The density of states near the Fermi level, work function and net spin moment per atom of films that contain iron

Each row of the table is one of 9 films that contain iron. The density of states near the Fermi level, work function and net spin moment per atom are given for each. The calculations used BLYP and were run in SIESTA. Keep in mind where the structures come from. They were relaxed earlier with PBEsol.

| crystal | crystal structure | film | DOS within 0.2 eV of the Fermi level (states/eV per atom) | work function (eV) | net moment per atom (μB) |
|---|---|---|---|---|---|
| MnFe6(100) | C2/m | 8.7 Å | 1.108 | 3.65 | 2.17 |
| FeCoNi(100) | I4mm | 6.1 Å | 0.995 | 3.75 | 1.70 |
| FeNiPd(010) | Imm2 | 7.0 Å | 1.114 | 4.02 | 1.34 |
| FePd(110) | P4/mmm | 9.4 Å | 0.887 | 4.03 | 1.67 |
| AlFe2Co(110) | P4/mmm | 5.8 Å | 1.061 | 4.04 | 1.54 |
| FeCo2NiB2(110) | Fmm2 | 7.2 Å | 0.900 | 4.13 | 0.75 |
| Fe3Si(110) | Fm-3m | 3.9 Å | 1.080 | 4.16 | 1.65 |
| Fe5Co(010) | Cmmm | 17.9 Å | 0.730 | 4.26 | 2.34 |
| FeCoPt2(110) | Pmmm | 8.7 Å | 0.967 | 4.59 | 1.39 |

In this table, knowing the net spin moment per atom of a crystal tells you little about its density of states near the Fermi level. The two are not clearly linked.